## Comparison of band gaps across crystals of space group P-6m2

This table collects the band gaps of 9 crystals of space group P-6m2. The values come from G0W0@PBEsol calculations carried out in VASP. Relaxation of the structures was done separately, with PBE, before the present calculations. Unlike the other columns, the mean atomic mass requires no calculation, only the formula.

| crystal | band gap (eV) | mean atomic mass (u) |
|---|---|---|
| AlBN2 | 3.926 | 16 |
| Al3InN4 | 3.216 | 31 |
| Y2MgSe4 | 2.803 | 74 |
| ScAlN2 | 2.716 | 25 |
| Sc3AlN4 | 2.263 | 27 |
| Y2MgTe4 | 2.035 | 102 |
| La2ZnP2Te | 1.901 | 89 |
| BaLiAs | 1.047 | 73 |
| Sr2TlAsI2 | 0.878 | 118 |

Crystals with a higher mean atomic mass tend to have a smaller band gap. Compare Al3InN4 and ScAlN2. The mean atomic mass is higher for Al3InN4 (31 u) than for ScAlN2 (25 u), while the band gap is larger for Al3InN4 (3.216 eV) than for ScAlN2 (2.716 eV). The largest band gap in the table belongs to AlBN2 (3.926 eV), the smallest to Sr2TlAsI2 (0.878 eV). The mean atomic mass hardly separates Y2MgSe4 (74 u) from BaLiAs (73 u). Their band gaps, 2.803 eV and 1.047 eV, differ distinctly. Crystals that contain aluminium, 4 in number, show a mean band gap of 3.030 eV, while the others show 1.733 eV.